For 15 crystals of four elements, I give the minimum direct gaps below. These are calculated values, obtained with PBE as implemented in GPAW 26.7.0. I took the mean atomic mass from the formula, not from the calculations.

```
crystal,structure,minimum direct gap (eV),mean atomic mass (u)
Li3Bi2PS6,P-3m1,0.550,55.2
CsNaGeAs2,Ima2,0.868,75.7
AlInCu2S4,I-4,0.685,49.6
Y3ZnTlP4,P-43m,1.807,73.4
NaLi4Tl3S4,P-43m,1.429,66.0
Na2TiWO6,R3,2.257,37.4
Ca2ZrHfO6,I4/m,3.764,44.6
CsGeI2Cl,Pmmm,2.012,99.0
Ba2SbPO6,Fm-3m,2.330,52.3
SrBPF10,P-62m,7.303,24.6
Sr2TaAlO6,P4/mmm,1.721,47.9
Li2SnPbI6,P4/m,1.127,110.1
ScZr2TaO8,I-4,3.813,44.7
Al2In2Sb3P,Pmm2,0.280,85.0
SiGeSnO6,P2,2.740,35.0
```

The minimum direct gap and the mean atomic mass tend to move in opposite directions in this table. I note an exception in CsGeI2Cl and AlInCu2S4. The minimum direct gap is 2.012 eV for CsGeI2Cl and 0.685 eV for AlInCu2S4, and the mean atomic mass is 99.0 u and 49.6 u, so the mean atomic mass of CsGeI2Cl is higher. Averaged over the 3 crystals that contain sulfur, the minimum direct gap is 0.888 eV, against 2.502 eV for the rest.